The table below lists band gap and mean nearest-neighbour distance for 9 crystals that contain hafnium, all calculated with r2SCAN+D3(BJ)-ATM in the unnamed plane-wave code.

| crystal | structure | band gap (eV) | mean nearest-neighbour distance (Å) |
|---|---|---|---|
| HfTiV2O8 | Imm2 | 0.00 | 1.88 |
| HfTiO4 | C2/m | 3.19 | 1.94 |
| HfO2 | P4_2/nmc | 5.27 | 2.06 |
| SrHfO3 | Pnma | 4.79 | 2.17 |
| Ba2HfTiO6 | Fm-3m | 2.92 | 2.17 |
| BaSrZrHfO6 | Pmmm | 4.01 | 2.24 |
| BaSrZrHfO6 | P4_2/mmc | 4.03 | 2.25 |
| Zr2HfAlN | Cmcm | 0.00 | 2.38 |
| ZrHf2Se6 | R-3 | 0.77 | 2.67 |

We see no clear connection between band gap and mean nearest-neighbour distance for these crystals. ZrHf2Se6 comes out with the largest mean nearest-neighbour distance, 2.67 Å. The smallest mean nearest-neighbour distance belongs to HfTiV2O8, at 1.88 Å.

Calculations of this kind don't show whether all of these crystals can be made, and some exist only on paper.